For 12 crystals that contain sodium, the volume per atom and maximum zone-centre phonon frequency without LO shift were calculated with PET-OMat-S in UPET. The results follow.

```
crystal    structure  volume per atom (Å³)  max. phonon at Γ, no LO shift (cm⁻¹)
RbNaGeAs2       Ima2                 33.13                                 256.9
NaSrIn2      Heusler                 30.33                                 139.4
NaVAgF6        F-43m                 17.38                                 561.6
NaAg2BN2      I4/mmm                 14.69                                1647.7
NaCrS2          R-3m                 18.08                                 310.4
NaLiH2S2        Pccm                 19.30                                2597.2
Na2ScBiSb     P4/nmm                 31.45                                 191.3
NaAlSi        P4/nmm                 20.99                                 374.0
NaBiS2          R-3m                 24.41                                 252.5
Na2LiH6        P-62m                 10.01                                1943.5
NaLaSi4         Pmmm                 21.61                                 446.8
Na3P           Fm-3m                 21.45                                 192.8
```

The maximum zone-centre phonon frequency without LO shift ranges from 139.4 cm⁻¹ for NaSrIn2 to 2597.2 cm⁻¹ for NaLiH2S2. Where the maximum zone-centre phonon frequency without LO shift is higher, the volume per atom is mostly smaller. An exception is RbNaGeAs2. With a higher maximum zone-centre phonon frequency without LO shift than NaSrIn2 (256.9 cm⁻¹ and 139.4 cm⁻¹), it has the larger volume per atom (33.13 Å³ and 30.33 Å³). The maximum zone-centre phonon frequency without LO shift hardly separates Na2ScBiSb (191.3 cm⁻¹) from Na3P (192.8 cm⁻¹). Their volumes per atom, 31.45 Å³ and 21.45 Å³, differ distinctly.